Mean nearest-neighbour distance, band gap and density across a set of crystals that contain yttrium

The table below lists the mean nearest-neighbour distance, band gap and density of 16 crystals that contain yttrium, which I calculated with r2SCAN in VASP.

```
crystal	structure	mean nearest-neighbour distance (Å)	band gap (eV)	density (g/cm³)
YIr2Si2	P4/nmm	2.5387	0.0	10.58
LuYSn6	P4/mmm	3.2734	0.0	7.94
YCd3	Fm-3m	3.0876	0.0	7.81
YInN2	P-3m1	2.3854	1.2	7.04
LaYN2	P4/nmm	2.4307	0.1	6.34
La2YAlO6	C2/m	2.0460	4.4	6.24
YZr4O10	I4/m	2.2056	0.0	5.97
YScAlInN4	Pmm2	2.2051	1.7	5.73
YSc2AlInN5	Imm2	2.2035	1.2	5.51
Y2Sc2GaN5	R3m	2.2836	0.8	5.50
Y6ScBN8	P2/m	2.2824	0.7	5.44
YOF	half-Heusler	2.3308	6.3	5.28
LaYSc2O6	Cm	2.1109	3.7	5.16
YP	rock salt	2.8408	0.0	4.34
Y2GaInS6	P-6m2	2.5310	0.7	3.88
YGaP2	P-4m2	2.4918	0.5	3.58
```

Averaged over the 4 crystals that contain oxygen, the band gap was 3.6 eV. For the others the mean was 0.6 eV. Crystals with a larger mean nearest-neighbour distance mostly had a smaller band gap. This did not hold for Y2GaInS6 compared with YZr4O10. With a larger mean nearest-neighbour distance of 2.5310 Å against 2.2056 Å, Y2GaInS6 still had a larger band gap, 0.7 eV against 0.0 eV.